**Crystals that contain hafnium: densities of states near the Fermi level**

We use GPAW 26.7.0 with WC to calculate the densities of states near the Fermi level of 8 crystals that contain hafnium. The table shows the results. For the geometry, we rely on a prior relaxation with PBEsol. The formula of each crystal fixes its mean atomic mass, so this column is not a result of the calculations.

```
crystal   structure  mean atomic mass (u)  DOS within 0.2 eV of the Fermi level (states/eV per atom)
KYHf2Te6       Amm2                 125.1                                                      0.201
HfSi           Pnma                 103.3                                                      0.226
HfTiSi2      Pmn2_1                  70.6                                                      0.270
Hf2NbCN2       Imm2                  81.7                                                      0.309
Hf2NbN3       P-3m1                  82.0                                                      0.335
HfNb2N3      I4/mmm                  67.7                                                      0.366
Hf3TiN4       Pm-3m                  79.9                                                      0.373
HfSi2N3      I4/mmm                  46.1                                                      0.442
```

At 0.442 states/eV per atom, the density of states near the Fermi level of HfSi2N3 is the highest density of states near the Fermi level in the table. The lowest density of states near the Fermi level belongs to KYHf2Te6, with 0.201 states/eV per atom. As a rule, the table shows a lower mean atomic mass for crystals whose density of states near the Fermi level is higher. Compared with HfTiSi2, Hf2NbN3 goes against the trend. It has a higher density of states near the Fermi level, 0.335 states/eV per atom instead of 0.270 states/eV per atom, and still its mean atomic mass of 82.0 u is higher than the 70.6 u of HfTiSi2. Taking the 5 crystals that contain nitrogen as one group, we obtain a mean density of states near the Fermi level of 0.365 states/eV per atom. The other crystals give 0.232 states/eV per atom.